**Values of substitution energy, change in volume per atom, distance to the site's neighbours and density of states near the Fermi level in tantalum-doped crystals**

For 13 tantalum-doped crystals, the table reports the substitution energy, change in volume per atom, distance to the site's neighbours and density of states near the Fermi level as calculated with PBEsol in Quantum ESPRESSO 7.5.

| crystal | crystal structure | defect | substitution energy (eV) | change in volume (%) | mean distance to neighbours (Å) | DOS within 0.4 eV of the Fermi level (states/eV per atom) |
|---|---|---|---|---|---|---|
| Nb3Al | Pm-3n | Ta-doped, cell of 32 atoms | 0.077 | 0.0 | 2.98 | 1.25 |
| ZrHf | WC type | Ta-doped, +2% biaxial strain in the (0001) plane, cell of 36 atoms | 0.703 | -0.4 | 3.13 | 1.00 |
| Ti5Ge3 | P6_3/mcm | Ta-doped, cell of 32 atoms | 0.613 | 0.5 | 2.66 | 0.72 |
| ZrNbO4 | P-4m2 | Ta-doped, cell of 24 atoms | 3.025 | -0.4 | 1.93 | 0.65 |
| TiMo7 | Cmmm | Ta-doped, cell of 32 atoms | 0.196 | 0.5 | 2.72 | 0.54 |
| NbSiC2 | P3m1 | Ta-doped, cell of 36 atoms | -0.130 | 0.0 | 2.07 | 0.45 |
| IrO2 | P4_2/mnm | Ta-doped, cell of 24 atoms | -5.839 | 1.8 | 1.98 | 0.40 |
| HfNb2CN2 | P-3m1 | Ta-doped, cell of 24 atoms | 1.764 | -0.6 | 2.21 | 0.38 |
| TiWSi4 | F222 | Ta-doped, cell of 36 atoms | 0.711 | 0.4 | 2.82 | 0.35 |
| NbB2 | P6/mmm | Ta-doped, +1.2% biaxial strain in the (0001) plane, cell of 24 atoms | 0.204 | 0.0 | 2.43 | 0.32 |
| Hf2CO | R-3m | Ta-doped, cell of 28 atoms | 1.361 | -0.6 | 2.27 | 0.28 |
| TiC | rock salt | Ta-doped, cell of 32 atoms | -0.031 | 0.7 | 2.17 | 0.17 |
| NbAl3 | I4/mmm | Ta-doped, cell of 36 atoms | 0.430 | 0.0 | 2.81 | 0.15 |

Crystals with a larger change in volume per atom tend to have a lower substitution energy, though not in every case. Compared with Ta-doped Nb3Al, Ta-doped Ti5Ge3 has a larger change in volume per atom (0.5 % against 0.0 %) and still a substitution energy that is higher (0.613 eV against 0.077 eV).